The table lists 8 point defects in crystals that contain mercury. For each, the substitution energy, distance to the site's neighbours and change in volume per atom come from PBE calculations run in VASP.

```
crystal,crystal structure,defect,substitution energy (eV),mean distance to neighbours (Å),change in volume (%)
ZnHgC2O6,R-3,"Li-doped, cell of 40 atoms",-2.3,2.332,-2.228
HgSb2O6,P-31m,"Si-doped, cell of 27 atoms",-1.5,1.820,-4.607
ZnHg2Te3,Imm2,"Cd-doped, cell of 30 atoms",0.0,2.860,1.378
Zn2Hg2SeS3,P3m1,"Cd-doped, cell of 48 atoms",0.1,2.621,0.993
ZnHgTeSe,R3m,"Ga-doped, cell of 28 atoms",0.6,2.748,1.347
ZnHg4Te5,R3m,"As-doped, cell of 30 atoms",0.8,2.612,-1.767
ZnHgS2,P3m1,"Ga-doped, cell of 36 atoms",0.9,2.433,1.334
CdHgS2,P3m1,"As-doped, cell of 36 atoms",1.5,2.595,0.585
```

Of the crystals in the table, Cd-doped ZnHg2Te3 has the largest change in volume per atom, 1.378 %, and Si-doped HgSb2O6 the smallest change in volume per atom, -4.607 %. There is a tendency for the change in volume per atom to be larger in crystals whose distance to the site's neighbours is larger.

Not every pair follows the tendency. As-doped ZnHg4Te5 has a larger distance to the site's neighbours than Ga-doped ZnHgS2 (2.612 Å against 2.433 Å), yet its change in volume per atom of -1.767 % is smaller than the 1.334 % of Ga-doped ZnHgS2. For Cd-doped Zn2Hg2SeS3 and As-doped ZnHg4Te5, the distance to the site's neighbours hardly differs (2.621 Å, 2.612 Å), while the change in volume per atom does (0.993 %, -1.767 %). Split the table by whether the crystals contain sulfur: the 3 that do average 0.971 % in change in volume per atom, the others -1.175 %.

All defects here are neutral. Their energies refer to atoms exchanged with the pure elements.